## Mean nearest-neighbour distances of crystals that contain tin

The following table gives the mean nearest-neighbour distances of 9 crystals that contain tin. The values are results of WC calculations carried out in SIESTA 5.4.2. Only the mean atomic mass is not a computed value. It is given by the formula of each crystal.

```
crystal     structure  mean atomic mass (u)  mean nearest-neighbour distance (Å)
Na2SnBi5       I4/mmm                 151.2                               3.4524
NaSnBi2        P4/mmm                 139.9                               3.4208
LiTlSnSb2       P-4m2                 114.7                               2.9706
GeSn        NiAs type                  95.7                               2.9064
Sn5Se2S3         R-3m                  84.8                               2.9292
Ba2SnO4        I4/mmm                  65.3                               2.2374
Ba2TiSnO6      P4/mmm                  53.7                               2.1706
Al3Sn            Cmmm                  49.9                               2.9870
BaSrTiSnO6       Pmmm                  48.8                               2.1496
```

Of the crystals in the table, Na2SnBi5 has the largest mean nearest-neighbour distance, at 3.4524 Å, and BaSrTiSnO6 the smallest, at 2.1496 Å. The mean nearest-neighbour distance and the mean atomic mass broadly go together: crystals whose mean nearest-neighbour distance is larger mostly have a higher mean atomic mass. An exception is Al3Sn: its mean nearest-neighbour distance is larger than that of GeSn (2.9870 Å against 2.9064 Å), yet its mean atomic mass is lower (49.9 u against 95.7 u). Similar values of mean nearest-neighbour distance need not imply similar values of mean atomic mass: LiTlSnSb2 and Al3Sn have 2.9706 Å and 2.9870 Å, but 114.7 u and 49.9 u.